**Band gap and density computed for crystals that contain oxygen**

This entry recorded the band gap and density of 10 crystals that contain oxygen. All values were calculated at the r2SCAN level with GPAW 26.7.0.

```json
[
  {"crystal": "HfTiO4 (Pmmm)", "band gap (eV)": 2.28, "density (g/cm³)": 6.94},
  {"crystal": "Sr2HfTiO6 (Fm-3m)", "band gap (eV)": 3.00, "density (g/cm³)": 6.38},
  {"crystal": "KCaNbWO6 (F-43m)", "band gap (eV)": 0.00, "density (g/cm³)": 6.06},
  {"crystal": "Sr2TiSnO6 (Fm-3m)", "band gap (eV)": 3.57, "density (g/cm³)": 5.74},
  {"crystal": "Al2Sn2O7 (C2/m)", "band gap (eV)": 2.55, "density (g/cm³)": 4.78},
  {"crystal": "ScOF (P2_1/c)", "band gap (eV)": 5.06, "density (g/cm³)": 3.89},
  {"crystal": "Sr2MgSi2O7 (P-42_1m)", "band gap (eV)": 5.28, "density (g/cm³)": 3.65},
  {"crystal": "Mg4SiGeO8 (P3m1)", "band gap (eV)": 4.82, "density (g/cm³)": 3.59},
  {"crystal": "KCO2 (C2/m)", "band gap (eV)": 3.90, "density (g/cm³)": 2.30},
  {"crystal": "AlPO4 (I-4)", "band gap (eV)": 6.52, "density (g/cm³)": 2.20}
]
```

The crystals with the higher density generally had the smaller band gap. The tendency did not hold for ScOF and KCO2. With a higher density (3.89 g/cm³ against 2.30 g/cm³), ScOF nevertheless had the larger band gap of the two (5.06 eV against 3.90 eV). No crystal in the table exceeded HfTiO4 in density, which came to 6.94 g/cm³, and none fell below AlPO4, at 2.20 g/cm³.